## Calculated maximum atomic spin moment, degree of spin polarisation near the Fermi level and density of states near the Fermi level for crystals of space group Cmmm

Below are the maximum atomic spin moment, degree of spin polarisation near the Fermi level and density of states near the Fermi level of 9 crystals of space group Cmmm. The calculations used LDA as implemented in FLEUR. Before the calculations, each structure was relaxed using PBE. The column for mean atomic mass comes from the formula, not from the calculations.

\begin{tabular}{lrrrr}
\hline
crystal & max. spin moment of an atom (μB) & degree of spin polarisation (\%) & DOS within 0.2 eV of the Fermi level (states/eV per atom) & mean atomic mass (u) \\
\hline
YFe2ReSi2 & 1.221 & 19.5 & 1.087 & 73.83 \\
Co2PtRh & 1.707 & 22.9 & 1.557 & 103.96 \\
Mn2AlGa2 & 2.390 & 25.4 & 0.675 & 55.26 \\
Fe5Ni & 2.547 & 26.1 & 1.264 & 56.32 \\
VMnO4 & 2.415 & 32.0 & 0.538 & 28.31 \\
Fe2NiPt & 2.670 & 39.0 & 0.704 & 91.37 \\
MnFe2 & 2.159 & 45.1 & 1.330 & 55.54 \\
Co2NiPt & 1.688 & 67.7 & 1.223 & 92.91 \\
TaVO4 & 1.560 & 89.8 & 0.609 & 49.31 \\
\hline
\end{tabular}

- Co2PtRh has the highest density of states near the Fermi level in the table, 1.557 states/eV per atom, and VMnO4 has the lowest density of states near the Fermi level, 0.538 states/eV per atom.
- Compared pair by pair, the crystal whose density of states near the Fermi level is higher usually has the higher mean atomic mass too.
- The tendency does not hold for MnFe2 and Fe2NiPt. Although MnFe2 has a higher density of states near the Fermi level (1.330 states/eV per atom against 0.704 states/eV per atom), its mean atomic mass of 55.54 u is lower than the 91.37 u of Fe2NiPt.